Density, minimum direct gap and effective electron mass of crystals that contain cadmium

Calculated values, PBE in the unnamed code: density, minimum direct gap and effective electron mass for 7 crystals that contain cadmium, one row per crystal. The mean atomic mass is not a result of the calculations. It follows from the formula.

| crystal | density (g/cm³) | mean atomic mass (u) | minimum direct gap (eV) | electron mass (mₑ) |
|---|---|---|---|---|
| Mg4CdO5 (I4/m) | 4.57 | 29.0 | 3.0 | 0.292 |
| CdSi2SnO7 (C2) | 4.88 | 36.3 | 2.8 | 0.358 |
| Zn6CdO7 (C2/m) | 6.86 | 44.0 | 0.6 | 0.152 |
| Li2CdSiSe4 (I-4) | 3.92 | 58.8 | 2.4 | 0.263 |
| Mg3CdHgSe5 (Imm2) | 4.60 | 78.1 | 1.1 | 0.131 |
| BaCdSeO (Pm) | 5.74 | 86.2 | 0.4 | 0.249 |
| Zn2Cd2TeSe3 (Pmm2) | 5.34 | 90.0 | 0.4 | 0.061 |

Crystals with a higher mean atomic mass mostly have a smaller effective electron mass, though not in every case. CdSi2SnO7 and Mg4CdO5 do not fit the trend: mean atomic mass 36.3 u against 29.0 u, yet effective electron mass 0.358 mₑ against 0.292 mₑ, so the effective electron mass of CdSi2SnO7 is larger. The effective electron mass runs from 0.061 mₑ for Zn2Cd2TeSe3 up to 0.358 mₑ for CdSi2SnO7. I split the table: the 4 crystals that contain oxygen average 0.263 mₑ in effective electron mass, the remaining ones 0.152 mₑ.